**Table of minimum direct gap, effective electron mass and formation energy for crystals that contain selenium**

The table below lists the minimum direct gap, effective electron mass and formation energy of 8 crystals that contain selenium. All values were calculated with LDA in Quantum ESPRESSO 7.5.

```
crystal,structure,minimum direct gap (eV),electron mass (mₑ),formation energy (eV/atom)
Al2GaInSe6,Cm,1.22,0.20,-0.5951
CdPbSe2,P3m1,1.46,0.32,-0.3585
MgSe,wurtzite,2.54,0.18,-1.2385
Zn5TeSe4,R3m,0.39,0.08,-0.5845
GaCu2BSe4,I-4,0.97,0.10,-0.2802
WMoSe2S2,P-6m2,0.79,0.60,-0.8387
Zn5Se2S3,R3m,1.42,0.14,-0.7885
Pb4Se3S,Imm2,0.96,0.22,-0.4063
```

The formation energy is highest for GaCu2BSe4 (−0.2802 eV/atom). It is lowest for MgSe (−1.2385 eV/atom). Within this set, knowing the formation energy of a crystal says little about its minimum direct gap.